For 14 films with (11-20) faces, the minimum direct gap and mean nearest-neighbour distance given below were obtained from PBEsol calculations carried out in VASP 6.6.1.

```
crystal           crystal structure                    film  minimum direct gap (eV)  mean nearest-neighbour distance (Å)
GaInN2(11-20)                     –  7 Å, Ga at the surface                     0.89                                 1.93
Zn2TeS(11-20)                   R3m                   6.1 Å                     1.91                                 2.35
KNaF2(11-20)                   R-3m                   7.0 Å                     4.89                                 2.31
AlGa2P3(11-20)                 P3m1                   5.8 Å                     0.57                                 2.34
MoSi3C4(11-20)                 P3m1                   6.2 Å                     0.31                                 1.84
PbS(11-20)                   P6_3mc                   6.2 Å                     0.93                                 2.60
ScGaN2(11-20)                  R-3m                   7.8 Å                     0.76                                 2.06
Ga4CdAs4S(11-20)                R3m                   6.0 Å                     0.63                                 2.41
MgZnSe2(11-20)                 P3m1                   8.2 Å                     2.39                                 2.43
Al2O3(11-20)                    R-3                   4.8 Å                     3.55                                 1.76
TiSiC2(11-20)                  P3m1                   9.7 Å                     0.96                                 1.88
CdHgTeS(11-20)                    –  8 Å, Te at the surface                     1.40                                 2.57
YInTeSe(11-20)                  R3m                   6.3 Å                     1.28                                 2.83
GaIn2Sb3(11-20)                P3m1                   4.5 Å                     1.28                                 2.70
```

Minimum direct gap and mean nearest-neighbour distance do not appear to be related in any clear way here. YInTeSe(11-20) and Al2O3(11-20) mark the two ends of the mean nearest-neighbour distance range, at 2.83 Å and 1.76 Å respectively.